### Calculated lattice parameter a and Fermi velocity for crystals with the rock-salt structure

Calculations with PBE in Quantum ESPRESSO gave the lattice parameter a and Fermi velocity of the 16 crystals with the rock-salt structure listed here.

```
crystal   a (Å)  mean Fermi velocity (×10⁵ m/s)
CoO      4.2488                             1.0
NiO      4.2037                             3.1
VB       4.2805                             4.2
CoSi     4.6576                             4.2
HfGe     5.4398                             4.9
NbAs     5.2783                             5.2
PdC      4.4307                             5.9
MoN      4.3325                             5.9
TaB      4.5954                             6.1
RhTe     5.4990                             6.5
CuSe     5.1362                             8.1
GaS      5.2708                             8.3
WN       4.3534                             8.3
LuS      5.3577                             9.1
GaSe     5.5329                             9.3
GeSb     5.8212                            14.0
```

GeSb had the largest lattice parameter a in the table (5.8212 Å), and NiO had the smallest lattice parameter a (4.2037 Å). Crystals with a higher Fermi velocity mostly had a larger lattice parameter a as well. WN was an exception when compared with HfGe. Its Fermi velocity was higher, 8.3 ×10⁵ m/s against 4.9 ×10⁵ m/s, and yet its lattice parameter a was smaller, 4.3534 Å against 5.4398 Å. MoN also departed from the tendency when compared with CoSi. Its Fermi velocity was higher (5.9 ×10⁵ m/s against 4.2 ×10⁵ m/s), but its lattice parameter a was smaller (4.3325 Å against 4.6576 Å).